# Results for the elastic constant C12, Poisson's ratio and Young's modulus of crystals of space group I4/mmm

Using SevenNet 0.13.0 and SevenNet-0, we determined the elastic constant C12, Poisson's ratio and Young's modulus of 9 crystals of space group I4/mmm. The table summarizes these results.

| crystal | C12 (GPa) | Poisson's ratio | Young's modulus (GPa) |
|---|---|---|---|
| Ca2Eu2As2O | 34 | 0.309 | 59.5 |
| Ta2Mo3 | 217 | 0.416 | 118.5 |
| LiAgS | 41 | 0.391 | 20.2 |
| Sr2TiN2F2 | 61 | 0.297 | 105.7 |
| La2CuS4 | 50 | 0.363 | 71.8 |
| Mg6ZnO7 | 63 | 0.248 | 212.8 |
| CaZn2O3 | 82 | 0.329 | 137.1 |
| CoNi2Pd | 201 | 0.374 | 149.8 |
| Ba3Zr2O7 | 61 | 0.270 | 160.0 |

In general, a higher elastic constant C12 went together with a higher Young's modulus, although not in every case. The comparison of Ta2Mo3 with Mg6ZnO7 ran counter to this: an elastic constant C12 of 217 GPa against 63 GPa came with a Young's modulus of 118.5 GPa against 212.8 GPa, so the Young's modulus of Ta2Mo3 was lower. The highest elastic constant C12 in the table was found for Ta2Mo3, at 217 GPa, and the lowest for Ca2Eu2As2O, at 34 GPa.